## Calculated longitudinal speed of sound and Young's modulus for crystals of four elements

The table lists the longitudinal speed of sound and Young's modulus of 16 crystals of four elements, all calculated with PET-MAD-S 1.6 in UPET.

| crystal | structure | longitudinal speed of sound (km/s) | Young's modulus (GPa) |
|---|---|---|---|
| Sc3AlGa4P8 | Fmm2 | 5.8 | 62.87 |
| AlInBiAs | Pmm2 | 3.8 | 64.40 |
| GaIn4As3P2 | Imm2 | 4.4 | 76.50 |
| CdSn2PbS4 | P4/mmm | 4.0 | 70.08 |
| Hg10TeSe8S | Cm | 2.8 | 34.96 |
| AlInSbAs | P3m1 | 4.2 | 65.58 |
| Ta4InTe4Se4 | F-43m | 3.0 | 39.05 |
| ZrHfTi2N4 | R-3m | 7.2 | 356.62 |
| Na2SbPN4 | I-4 | 6.3 | 132.38 |
| Hf3TiAl2C2 | P-3m1 | 5.7 | 264.33 |
| Zn2Cd4Te5Se | Pmm2 | 3.4 | 45.20 |
| Al2GaIn3N6 | Cm | 6.9 | 219.59 |
| HfTiW2O8 | Cmmm | 6.6 | 264.86 |
| LuYMgOs | F-43m | 3.6 | 78.06 |
| HfTi5CN5 | Cm | 8.2 | 389.93 |
| TaNb3As2P2 | Cm | 5.9 | 242.40 |

Of the crystals in the table, HfTi5CN5 has the highest longitudinal speed of sound, at 8.2 km/s, while Hg10TeSe8S has the lowest, at 2.8 km/s. The Young's modulus and the longitudinal speed of sound largely go together: a higher Young's modulus usually comes with a higher longitudinal speed of sound. Not every pair fits, however. Compared with Sc3AlGa4P8, LuYMgOs has the higher Young's modulus, 78.06 GPa against 62.87 GPa, and still its longitudinal speed of sound of 3.6 km/s is lower than the 5.8 km/s of Sc3AlGa4P8. If we separate the 4 crystals that contain nitrogen from the rest, their mean longitudinal speed of sound is 7.2 km/s, compared with 4.4 km/s for the rest.